# Crystals of two elements: formation energy, mean nearest-neighbour distance and density

In this exercise we look at 8 crystals of two elements. Their formation energy, mean nearest-neighbour distance and density were calculated with PET-OMat-S, using UPET, and are listed in the table. Mean atomic masses come straight from the formula, not from the calculations.

\begin{tabular}{lrrrrr}
\hline
crystal & structure & formation energy (eV/atom) & mean nearest-neighbour distance (Å) & density (g/cm³) & mean atomic mass (u) \\
\hline
LiMg2 & P6\_3/mmc & -0.0294 & 3.05 & 1.43 & 19 \\
Co3Ni & P2/m & -0.0067 & 2.46 & 9.06 & 59 \\
CaGa2 & P6\_3/mmc & -0.5125 & 2.80 & 4.61 & 60 \\
YAs & CsCl type & -1.0628 & 3.10 & 5.93 & 82 \\
Ni3Au & Pmmm & 0.0842 & 2.49 & 12.30 & 93 \\
HfAl & Cmcm & -0.3917 & 2.76 & 8.96 & 103 \\
In2Ir & antifluorite & -0.1853 & 2.78 & 10.58 & 141 \\
Zr2Hf3 & R-3m & 0.1498 & 3.02 & 10.61 & 144 \\
\hline
\end{tabular}

The formation energy ranges from -1.0628 eV/atom for YAs to 0.1498 eV/atom for Zr2Hf3. A higher formation energy mostly goes with a higher density in this table. Compare LiMg2 with YAs. The formation energy of LiMg2 is higher (-0.0294 eV/atom against -1.0628 eV/atom), while its density is lower (1.43 g/cm³ against 5.93 g/cm³).